## Crystals that contain silicon: calculated volume per atom and density

For 8 crystals that contain silicon, we calculated the volume per atom and density with SevenNet-0, using SevenNet, and the results are collected in the table below.

| crystal | structure | volume per atom (Å³) | density (g/cm³) |
|---|---|---|---|
| Ta6SiGe | Pm-3 | 17.09 | 14.41 |
| HfCo2Si2 | I4/mmm | 13.38 | 8.75 |
| LaRu3Si2 | P6/mmm | 16.94 | 8.14 |
| Nb2VRu3Si3 | Amm2 | 14.66 | 7.86 |
| LaLuSi2O7 | C2 | 13.66 | 5.33 |
| Si3Ge4Sn | Amm2 | 23.42 | 4.37 |
| ZnSi2SnO6 | C2/c | 13.91 | 4.01 |
| Si5C | I-4m2 | 16.15 | 2.61 |

- Across these crystals, knowing the density says little about the volume per atom.
- The density of a crystal follows from two quantities, the mean atomic mass and the volume per atom. Dividing the first, in u, by the second, in Å³, and multiplying by 1.6605 yields g/cm³.
- The values of the volume per atom span from 13.38 Å³, found for HfCo2Si2, to 23.42 Å³, found for Si3Ge4Sn.

Some of these crystals exist only on paper, and calculations of this kind cannot show whether all of them can be made.